Crystals of three elements: volume per atom and density

The following table contains calculated values of the volume per atom and density for 13 crystals of three elements. The calculations were carried out in UPET with PET-OMAD-S+D3(BJ). Unlike the other columns, the mean atomic mass was not calculated but derived from the formula.

```
crystal          volume per atom (Å³)  mean atomic mass (u)  density (g/cm³)
SrClF (P4/nmm)                   18.6                 47.36            4.226
Al4Sb3As (Pmm2)                  26.6                 68.52            4.281
CaZn2P2 (P-3m1)                  17.7                 46.56            4.364
InAlSb2 (P3m1)                   30.6                 96.33            5.227
Cd4TeS3 (P-43m)                  26.1                 84.18            5.363
Sc3InN4 (R-3m)                   11.2                 38.21            5.657
Zr3TiO8 (I-42m)                  10.7                 37.46            5.822
ZnGa2Te4 (I-4)                   28.0                102.18            6.057
YHSe (P-6m2)                     15.4                 56.30            6.075
Zn4PbTe5 (R3m)                   29.8                110.67            6.171
Mo2TeS3 (P3m1)                   17.7                 69.28            6.492
Mo2Se3S (P3m1)                   18.0                 76.81            7.072
YIn2N3 (Immm)                    12.8                 60.09            7.767
```

InAlSb2 is found to have the largest volume per atom in the table (30.6 Å³), while Zr3TiO8 has the smallest (10.7 Å³). Crystals with a higher mean atomic mass mostly have a larger volume per atom as well. An exception is found in Mo2TeS3 and SrClF: Mo2TeS3 has the higher mean atomic mass of the two (69.28 u against 47.36 u), yet its volume per atom is smaller than that of SrClF (17.7 Å³ against 18.6 Å³). The tendency is also not followed by YIn2N3 and CaZn2P2. For YIn2N3, the mean atomic mass (60.09 u) is higher than for CaZn2P2 (46.56 u), but the volume per atom (12.8 Å³) is smaller than for CaZn2P2 (17.7 Å³). Taken together, the 4 crystals that contain tellurium give a mean volume per atom of 25.4 Å³, the remaining ones a mean of 18.0 Å³.